# Table of band gaps for crystals of space group P3m1

The table lists band gaps for 8 crystals of space group P3m1, calculated with PBEsol+SOC in GPAW. Geometries come from an earlier relaxation with PBEsol. The mean atomic mass is fixed by the formula and is not a result of the runs.

```
crystal  mean atomic mass (u)  band gap (eV)
AlBN2                    16.5            4.0
GaBN2                    27.1            3.4
ScBN2                    20.9            1.9
InBN2                    38.4            0.8
Ga3AsPN                  54.8            0.0
TaSnC2                   80.9            0.0
GaInSbP                  84.3            0.0
WSiC2                    59.0            0.0
```

Band gap decreases steadily down the group (AlBN2 4.0 eV, GaBN2 3.4 eV, InBN2 0.8 eV). A larger band gap generally goes with a lower mean atomic mass here, though not in every case. One exception: the band gap of GaBN2 is larger than that of ScBN2, 3.4 eV against 1.9 eV, yet its mean atomic mass, 27.1 u, is higher than 20.9 u.